# Point defects in crystals that contain nitrogen: calculated maximum shift of a host atom and outward shift of the neighbours

Gathered in the table are 14 point defects in crystals that contain nitrogen, together with their maximum shift of a host atom and outward shift of the neighbours as calculated with Quantum ESPRESSO 7.5 using PBEsol.

\begin{tabular}{lrrrr}
\hline
crystal & crystal structure & defect & max. shift of a host atom (Å) & mean outward shift of neighbours (Å) \\
\hline
LiRuN & P6\_3mc & Li-on-Ru antisite, +1.6\% biaxial strain in the (0001) plane, cell of 24 atoms & 0.593 & 0.136 \\
Y2ScAlN4 & P-42m & Y vacancy, cell of 31 atoms & 0.317 & 0.228 \\
Al2GaN3 & P3m1 & Al vacancy (site 1 of 2), cell of 23 atoms & 0.234 & 0.227 \\
Al3InN4 & P3m1 & Al vacancy (site 1 of 3), cell of 31 atoms & 0.229 & 0.224 \\
Ge2SiN4 & R3m & N vacancy (site 3 of 4), cell of 27 atoms & 0.172 & -0.033 \\
Sc5InN6 & P-3m1 & Sc vacancy (site 1 of 3), cell of 35 atoms & 0.170 & 0.158 \\
Si2GeN4 & P2\_1/m & Ge vacancy, cell of 27 atoms & 0.137 & 0.074 \\
Ca2HN & P-3m1 & N vacancy, cell of 35 atoms & 0.117 & 0.117 \\
GaAlN2 & P-4m2 & N vacancy, cell of 31 atoms & 0.103 & -0.046 \\
Al5GaN6 & P3m1 & N vacancy (site 4 of 6), cell of 47 atoms & 0.084 & -0.042 \\
Ti4CN3 & P4/mmm & N vacancy (site 2 of 2), cell of 31 atoms & 0.083 & 0.077 \\
ZrN & NiAs type & N vacancy, cell of 35 atoms & 0.082 & 0.044 \\
Ti3CN2 & P-3m1 & Ti vacancy (next to 6 N), cell of 23 atoms & 0.073 & 0.073 \\
Zr3CN2 & P-3m1 & N-on-C antisite, cell of 24 atoms & 0.021 & 0.008 \\
\hline
\end{tabular}

The N-on-C antisite in Zr3CN2 has the smallest maximum shift of a host atom in the table, 0.021 Å, whereas that of the Li-on-Ru antisite in LiRuN, 0.593 Å, is the largest. The data suggest that the maximum shift of a host atom is generally larger in crystals whose outward shift of the neighbours is larger. One pair that goes against it is the N vacancy in Ti4CN3 and the N vacancy in Ge2SiN4. Although the N vacancy in Ti4CN3 has the larger outward shift of the neighbours, 0.077 Å compared with −0.033 Å, its maximum shift of a host atom of 0.083 Å is smaller than the 0.172 Å of the N vacancy in Ge2SiN4.